The table below lists the minimum direct gap, static permittivity and electronic permittivity of 8 crystals that contain sodium, all calculated with r2SCAN+D3(BJ)-ATM in the unnamed plane-wave code.

```
crystal   structure  minimum direct gap (eV)  static relative permittivity  electronic relative permittivity
NaLuSeS      I4_1md                      2.3                          17.0                              5.61
KNaNb2O6        R3m                      2.7                          60.5                              4.87
NaI       rock salt                      4.5                           6.6                              3.21
NaBr      rock salt                      5.1                           5.8                              2.75
NaYO2          R-3m                      5.3                          13.1                              3.36
NaH       rock salt                      5.3                           8.1                              2.89
NaCl      rock salt                      6.1                           5.3                              2.44
NaF       rock salt                      7.4                           4.6                              1.83
```

The electronic permittivity and the static permittivity largely go together in this set: a higher electronic permittivity usually comes with a higher static permittivity. The trend does not hold for NaLuSeS and KNaNb2O6. Although the electronic permittivity of NaLuSeS is higher (5.61 versus 4.87), its static permittivity (17.0) is lower than that of KNaNb2O6 (60.5).